**A look at the work function and density of states near the Fermi level of films that contain cobalt**

I ran PBEsol calculations in CP2K 2026.2 for 8 films that contain cobalt, and the table collects the resulting work function and density of states near the Fermi level. I used crystal structures that had already been relaxed with r2SCAN.

| crystal | crystal structure | film | work function (eV) | DOS within 0.2 eV of the Fermi level (states/eV per atom) |
|---|---|---|---|---|
| CoPtSi2(001) | P2_1 | 4.7 Å | 5.07 | 0.526 |
| TiCoSi4(010) | Amm2 | 6.9 Å | 4.75 | 0.429 |
| TiAl2CoNi2(010) | Amm2 | 8.1 Å | 4.73 | 0.776 |
| CoNiSi3Ge(11-20) | R3m | 3.8 Å | 4.68 | 0.529 |
| Al4CoIr2(0001) | R-3m | 6.6 Å | 4.50 | 0.530 |
| TiAlCoCu(110) | Pmm2 | 8.7 Å | 4.49 | 0.992 |
| Ti2CoNi2Si4(11-20) | P3m1 | 3.8 Å | 4.22 | 0.760 |
| LiCoAs(001) | P4/nmm | 12.1 Å | 2.93 | 0.826 |

If I sort the table by density of states near the Fermi level, TiAlCoCu(110) comes out on top at 0.992 states/eV per atom and TiCoSi4(010) at the bottom at 0.429 states/eV per atom. The work function and the density of states near the Fermi level largely move against each other: the larger the one, the lower the other, as a rule. The rule does not hold for TiAl2CoNi2(010) compared with Al4CoIr2(0001). Its work function is larger (4.73 eV versus 4.50 eV), but its density of states near the Fermi level is higher (0.776 states/eV per atom versus 0.530 states/eV per atom). The work function barely separates Al4CoIr2(0001) (4.50 eV) from TiAlCoCu(110) (4.49 eV). The density of states near the Fermi level does, at 0.530 states/eV per atom against 0.992 states/eV per atom. If I separate the 4 crystals that contain silicon from the others, their mean density of states near the Fermi level comes to 0.561 states/eV per atom, compared with 0.781 states/eV per atom.